A table of outward shift of the neighbours, maximum shift of a host atom and maximum gap near the Fermi level for point defects in crystals that contain gallium

In this example we computed the outward shift of the neighbours, maximum shift of a host atom and maximum gap near the Fermi level of 6 point defects in crystals that contain gallium. Every calculation used PBEsol and was run in the unnamed plane-wave code.

| crystal | crystal structure | defect | mean outward shift of neighbours (Å) | max. shift of a host atom (Å) | max. gap near the Fermi level (eV) |
|---|---|---|---|---|---|
| Mg2Al3GaO8 | Cm | Al vacancy (4-fold site), cell of 55 atoms | 0.3 | 0.3 | 4.22 |
| Ba2NbGaO6 | P4/mmm | Nb vacancy, cell of 39 atoms | 0.2 | 0.4 | 2.33 |
| Sc2AlGaN4 | I-4 | Al vacancy, cell of 31 atoms | 0.5 | 0.5 | 2.13 |
| Li3AlGa2O6 | Cm | O vacancy (site 2 of 4), cell of 35 atoms | 0.1 | 0.3 | 1.65 |
| Ga6SbAsP4 | C222 | As-on-P antisite (site 2 of 2), cell of 48 atoms | 0.1 | 0.1 | 0.73 |
| AlGaInSb3 | Cm | Ga vacancy, cell of 35 atoms | -0.4 | 0.5 | 0.26 |

When we sorted the crystals by outward shift of the neighbours, the maximum gap near the Fermi level mostly rose along with it: where the outward shift of the neighbours was larger, the maximum gap near the Fermi level was usually larger too. The trend did not hold for every pair. The Al vacancy in Sc2AlGaN4 had the larger outward shift of the neighbours (0.5 Å against 0.3 Å), yet its maximum gap near the Fermi level (2.13 eV) was smaller than that of the Al vacancy in Mg2Al3GaO8 (4.22 eV). The 3 crystals that contain oxygen had a mean maximum gap near the Fermi level of 2.73 eV. For the other crystals the mean was 1.04 eV. Of all the crystals, the Al vacancy in Mg2Al3GaO8 had the largest maximum gap near the Fermi level (4.22 eV), while the Ga vacancy in AlGaInSb3 had the smallest (0.26 eV).